**Outward shift of the neighbours and maximum shift of a host atom across sulfur vacancies in crystals that contain sulfur**

Below you'll find 8 sulfur vacancies in crystals that contain sulfur with their outward shift of the neighbours and maximum shift of a host atom. These are calculated values. The method was MACE-MPA-0, run in MACE.

| crystal | crystal structure | defect | mean outward shift of neighbours (Å) | max. shift of a host atom (Å) |
|---|---|---|---|---|
| La2SO2 | P-3m1 | S vacancy, cell of 29 atoms | 0.07 | 0.07 |
| PbS | rock salt | S vacancy, cell of 31 atoms | 0.05 | 0.05 |
| NdS | rock salt | S vacancy, cell of 31 atoms | 0.03 | 0.03 |
| HfSiS | P4/nmm | S vacancy, −1% biaxial strain in the (001) plane, cell of 23 atoms | -0.02 | 0.06 |
| Mg3ZnS4 | Cmmm | S vacancy (next to 4 Mg and 2 Zn), cell of 31 atoms | -0.16 | 0.84 |
| Al2CdS4 | spinel | S vacancy, cell of 27 atoms | -0.19 | 1.25 |
| MgZn2S3 | P3m1 | S vacancy (next to 4 Zn), +1% biaxial strain in the (0001) plane, cell of 23 atoms | -0.22 | 0.69 |
| Y2ZnS4 | spinel | S vacancy, cell of 27 atoms | -1.03 | 1.26 |

Crystals with a larger maximum shift of a host atom mostly have a smaller outward shift of the neighbours. It is a tendency, not a strict rule. Against this, the S vacancy in La2SO2 has a larger maximum shift of a host atom than the S vacancy in NdS (0.07 Å against 0.03 Å). Its outward shift of the neighbours, 0.07 Å, is larger than that of the S vacancy in NdS, 0.03 Å. The mean outward shift of the neighbours is -0.47 Å for the 3 crystals that contain zinc. It is -0.01 Å for all others. The S vacancy in La2SO2 has the largest outward shift of the neighbours in the table, at 0.07 Å. The S vacancy in Y2ZnS4 has the smallest, at -1.03 Å.